# Calculated outward shift of the neighbours and maximum shift of a host atom of point defects in crystals that contain indium

We report calculated outward shift of the neighbours and maximum shift of a host atom for 13 point defects in crystals that contain indium. Calculations used CHGNet 0.3.0 in the chgnet package.

```json
[
  {"crystal": "GaIn4As5", "crystal structure": "R3m", "defect": "As-on-In antisite (site 1 of 4), cell of 30 atoms", "mean outward shift of neighbours (Å)": -0.07, "max. shift of a host atom (Å)": 0.086},
  {"crystal": "Al5In3N8", "crystal structure": "Pm", "defect": "N vacancy (site 6 of 8), cell of 31 atoms", "mean outward shift of neighbours (Å)": 0.18, "max. shift of a host atom (Å)": 0.359},
  {"crystal": "AlIn5P6", "crystal structure": "Pm", "defect": "In-on-P antisite (site 6 of 6), cell of 24 atoms", "mean outward shift of neighbours (Å)": 0.23, "max. shift of a host atom (Å)": 0.360},
  {"crystal": "Al3GaIn2N6", "crystal structure": "Cm", "defect": "N vacancy (next to 2 Al, 1 Ga and 1 In), cell of 35 atoms", "mean outward shift of neighbours (Å)": 0.17, "max. shift of a host atom (Å)": 0.230},
  {"crystal": "InCuO2", "crystal structure": "P6_3/mmc", "defect": "Cu-on-In antisite, cell of 32 atoms", "mean outward shift of neighbours (Å)": -0.04, "max. shift of a host atom (Å)": 0.070},
  {"crystal": "Sc3InO6", "crystal structure": "R3", "defect": "In vacancy, cell of 39 atoms", "mean outward shift of neighbours (Å)": 0.17, "max. shift of a host atom (Å)": 0.225},
  {"crystal": "Ga2InSbP2", "crystal structure": "I-4m2", "defect": "Ga vacancy, cell of 29 atoms", "mean outward shift of neighbours (Å)": -0.27, "max. shift of a host atom (Å)": 0.434},
  {"crystal": "YSc2InN4", "crystal structure": "P2/m", "defect": "In-on-Sc antisite (site 2 of 2), cell of 32 atoms", "mean outward shift of neighbours (Å)": 0.05, "max. shift of a host atom (Å)": 0.058},
  {"crystal": "AlIn2As3", "crystal structure": "P3m1", "defect": "As-on-In antisite (site 2 of 2), cell of 24 atoms", "mean outward shift of neighbours (Å)": -0.08, "max. shift of a host atom (Å)": 0.141},
  {"crystal": "Sc3InN4", "crystal structure": "Pmm2", "defect": "In-on-Sc antisite (site 2 of 3), cell of 32 atoms", "mean outward shift of neighbours (Å)": 0.06, "max. shift of a host atom (Å)": 0.068},
  {"crystal": "In2SbAs", "crystal structure": "P-4m2", "defect": "In-on-Sb antisite, +2% biaxial strain in the (001) plane, cell of 32 atoms", "mean outward shift of neighbours (Å)": -0.01, "max. shift of a host atom (Å)": 0.062},
  {"crystal": "Y2Sc2InN5", "crystal structure": "R3m", "defect": "Sc-on-Y antisite (site 1 of 2), cell of 30 atoms", "mean outward shift of neighbours (Å)": -0.09, "max. shift of a host atom (Å)": 0.101},
  {"crystal": "VInO4", "crystal structure": "P2/c", "defect": "V-on-In antisite, cell of 24 atoms", "mean outward shift of neighbours (Å)": -0.17, "max. shift of a host atom (Å)": 0.310}
]
```

The largest outward shift of the neighbours is found for the In-on-P antisite in AlIn5P6, the smallest outward shift of the neighbours for the Ga vacancy in Ga2InSbP2. Maximum shift of a host atom varies independently of outward shift of the neighbours across the listed crystals, as far as the table shows.